Computed minimum direct gaps of crystals that contain gallium

Computed values of the minimum direct gaps are given for 18 crystals that contain gallium. We used TPSS within VASP. The geometries come from an earlier relaxation with PBEsol. The mean atomic mass follows from the composition. It is not an output of the calculations.

| crystal | structure | mean atomic mass (u) | minimum direct gap (eV) |
|---|---|---|---|
| GaSb | wurtzite | 95.7 | 0.18 |
| AlGa7Sb8 | P3m1 | 93.1 | 0.19 |
| Ga2CuAgSe4 | I-4 | 78.3 | 0.27 |
| Ga3In2As4P | I-4m2 | 76.9 | 0.35 |
| AlGa7As8 | P-4m2 | 69.7 | 0.81 |
| Ga3AlAs4 | P3m1 | 67.0 | 0.73 |
| Ga2TeS2 | I4_1md | 66.2 | 2.29 |
| Ba2YGaS5 | Cmc2_1 | 66.0 | 1.78 |
| GaAlAs2 | R3m | 61.6 | 0.98 |
| AlGa2In3N6 | P3m1 | 49.6 | 0.40 |
| Ga2InN3 | Cmc2_1 | 49.4 | 0.97 |
| AlGa2InS6 | Cm | 47.4 | 1.62 |
| Al3Ga2P5 | Imm2 | 37.5 | 1.73 |
| Sc5GaN6 | P2/m | 31.5 | 0.30 |
| GaAlN2 | P-4m2 | 31.2 | 2.81 |
| ScAlGaN3 | I4mm | 30.6 | 0.85 |
| Sc2AlGaO6 | P-6m2 | 28.3 | 3.59 |
| ScAl2GaN4 | R3m | 28.1 | 2.34 |

The minimum direct gap reaches its maximum of 3.59 eV for Sc2AlGaO6. Its minimum, 0.18 eV, belongs to GaSb. A larger minimum direct gap usually goes with a lower mean atomic mass in this set.

An exception appears for Ga2TeS2 and Sc5GaN6. Their minimum direct gaps are 2.29 eV and 0.30 eV, so the minimum direct gap of Ga2TeS2 is larger. Their mean atomic masses are 66.2 u and 31.5 u, so the mean atomic mass of Ga2TeS2 is higher. Ba2YGaS5 and ScAlGaN3 form one more exception. The larger minimum direct gap belongs to Ba2YGaS5 (1.78 eV, compared with 0.85 eV for ScAlGaN3). The mean atomic mass of Ba2YGaS5, at 66.0 u, is higher than the 30.6 u found for ScAlGaN3.